# The Fermi velocity and density of states near the Fermi level of crystals of space group P3m1

For 8 crystals of space group P3m1, the following table gives the Fermi velocity and density of states near the Fermi level as calculated with r2SCAN+rVV10 in VASP 6.6.1. We use crystal structures that were relaxed beforehand with r2SCAN. The column for mean atomic mass comes from the formula alone and not from the calculations.

\begin{tabular}{lrrr}
\hline
crystal & mean atomic mass (u) & mean Fermi velocity (×10⁵ m/s) & DOS within 0.2 eV of the Fermi level (states/eV per atom) \\
\hline
ZnCuO2 & 40 & 2.2 & 0.67 \\
ZrMoCN & 53 & 3.0 & 0.72 \\
TiCoN2 & 34 & 3.0 & 0.46 \\
MoSiC2 & 37 & 3.7 & 0.28 \\
ZnCuTe2 & 96 & 4.8 & 0.48 \\
PdTeSe & 104 & 6.0 & 0.41 \\
CuAg2Sn & 99 & 9.7 & 0.34 \\
InCuAg2 & 99 & 10.8 & 0.27 \\
\hline
\end{tabular}

InCuAg2 has the highest Fermi velocity in the table, 10.8 ×10⁵ m/s, and ZnCuO2 has the lowest, 2.2 ×10⁵ m/s. Crystals with a higher Fermi velocity tend to have a higher mean atomic mass as well, though the relation is not strict. Compared with ZnCuO2, TiCoN2 has a higher Fermi velocity, 3.0 ×10⁵ m/s against 2.2 ×10⁵ m/s, but a mean atomic mass that is lower, 34 u against 40 u. The mean Fermi velocity is 6.9 ×10⁵ m/s among the 4 crystals that contain copper and 3.9 ×10⁵ m/s among the others.